The volumes per atom in this table belong to 13 crystals that contain beryllium and result from calculations with PBE in VASP. The column with the mean atomic mass follows from the formula and does not depend on the calculations.

| crystal | structure | volume per atom (Å³) | mean atomic mass (u) |
|---|---|---|---|
| Be2H3 | R-3c | 6.35 | 4.2 |
| Be3C | I4/mmm | 6.97 | 9.8 |
| Be4S | Pm-3m | 13.04 | 13.6 |
| Be2Al | P4_2/mmc | 14.46 | 15.0 |
| Be3CdS4 | P-43m | 17.13 | 33.5 |
| CaBeCdP2 | P4/mmm | 19.34 | 44.7 |
| BeGa2 | P6/mmm | 15.59 | 49.5 |
| HfBe3 | Cu3Au type | 12.43 | 51.4 |
| BeSe3 | P-42_1m | 25.71 | 61.5 |
| Ca4BeBi | F-43m | 34.49 | 63.1 |
| BeCd2Se3 | P4mm | 22.50 | 78.5 |
| Be3CdTe4 | P1 | 25.80 | 81.2 |
| Zn3BeTe4 | Cm | 27.66 | 89.4 |

Of all entries, Ca4BeBi shows the largest volume per atom (34.49 Å³) and Be2H3 the smallest (6.35 Å³). You can see a tendency for the volume per atom to be larger where the mean atomic mass is higher. Compare HfBe3 and Be3CdS4: the mean atomic mass is 51.4 u for HfBe3 and 33.5 u for Be3CdS4, while the volume per atom is 12.43 Å³ and 17.13 Å³. So HfBe3 has the higher mean atomic mass but a smaller volume per atom. Volumes from PBE tend to come out a little too large, which makes the densities a little too low.